### Volume per atom and density in crystals of three elements

Here we collect the volume per atom and density of 10 crystals of three elements. The values come from calculations with GFN1-xTB, run in tblite. Unlike the other columns, the mean atomic mass is not computed. It is fixed by the formula.

```
crystal   structure  mean atomic mass (u)  volume per atom (Å³)  density (g/cm³)
SiGe5Sn4        R3m                 86.61                 27.26            5.276
ZrTi3N4      P4/mmm                 36.36                  9.50            6.352
Ti3AlO6          R3                 26.66                  9.54            4.641
W2SeS3       P2_1/m                 90.47                 17.50            8.585
SiGe4C3       P-43m                 44.33                 15.23            4.833
GaInAs2          Cm                 83.60                 24.90            5.574
W3MoSe12         P4                 99.70                 26.23            6.312
CdAgC12      P6/mmm                 26.03                 14.69            2.943
Ga3AsP2        P4mm                 57.67                 19.63            4.880
B3P2N          Cmcm                 18.06                 13.12            2.287
```

Of all crystals here, W2SeS3 has the highest density, with 8.585 g/cm³. At the other end is B3P2N, with 2.287 g/cm³. The mean atomic mass and the density tend to rise together. A higher mean atomic mass usually goes with a higher density. SiGe5Sn4 and ZrTi3N4 go against this trend. SiGe5Sn4 has the higher mean atomic mass of the two, 86.61 u against 36.36 u. Yet its density is lower: 5.276 g/cm³ against 6.352 g/cm³. The volume per atom of SiGe5Sn4 is 27.26 Å³, against 9.50 Å³ for ZrTi3N4. This explains why SiGe5Sn4 is the less dense of the two, even with its heavier atoms.